**Calculated elastic constant C33, minimum direct gap, longitudinal speed of sound and elastic constant C11 for crystals that contain copper**

For 9 crystals that contain copper, the elastic constant C33, minimum direct gap, longitudinal speed of sound and elastic constant C11 given below were calculated with r2SCAN using the unnamed code.

```
crystal,structure,C33 (GPa),minimum direct gap (eV),longitudinal speed of sound (km/s),C11 (GPa)
CuScO2,R-3m,395,2.5,6.86,224.42
GaCuO2,P6_3/mmc,516,2.2,6.47,260.88
AlInCu2O4,P-3m1,466,1.8,6.22,211.20
InCuO2,R-3m,350,1.2,5.50,190.14
InCuO2,P6_3/mmc,350,1.2,5.50,190.20
Ga2CuPSe2,I-4m2,109,0.6,4.98,136.56
AlCuSe2,I-42d,100,1.5,4.89,97.73
BaCu2S2,I4/mmm,121,0.7,4.49,139.99
InCuTe2,I-42d,67,0.4,3.63,67.50
```

Of all entries, CuScO2 has the highest longitudinal speed of sound (6.86 km/s) and InCuTe2 has the lowest (3.63 km/s). The longitudinal speed of sound and the elastic constant C11 tend to rise together: a higher longitudinal speed of sound usually means a higher elastic constant C11. The tendency does not hold for CuScO2 and GaCuO2. Although CuScO2 has the higher longitudinal speed of sound, 6.86 km/s compared with 6.47 km/s, its elastic constant C11 of 224.42 GPa is lower than the 260.88 GPa of GaCuO2.